### Shear modulus and longitudinal speed of sound of crystals that contain tungsten

The table lists the shear modulus and longitudinal speed of sound of 10 crystals that contain tungsten, calculated with PET-MAD-S 1.6 in UPET.

```
crystal    structure  shear modulus (GPa)  longitudinal speed of sound (km/s)
W4Mo3           Fmm2                113.8                               4.865
ZrW2N3        Cmc2_1                168.1                               6.357
WMoC           I-4m2                141.1                               6.112
TaW             Imma                 70.3                               3.927
WSiGe           Cmmm                152.9                               5.963
W3GeO8          Pmmm                142.0                               6.848
KWN2F         P4/mmm                110.4                               6.688
Nb3AgPtW3       Pmmm                 66.9                               4.615
Ta2W2Mo         Fmm2                 83.2                               4.220
W2S3O3          C2/m                 37.1                               4.479
```

Of all entries, ZrW2N3 has the highest shear modulus (168.1 GPa) and W2S3O3 the lowest shear modulus (37.1 GPa). A higher longitudinal speed of sound tends to go with a higher shear modulus. KWN2F goes against this: its longitudinal speed of sound is higher than that of WSiGe (6.688 km/s against 5.963 km/s), yet its shear modulus is lower (110.4 GPa against 152.9 GPa).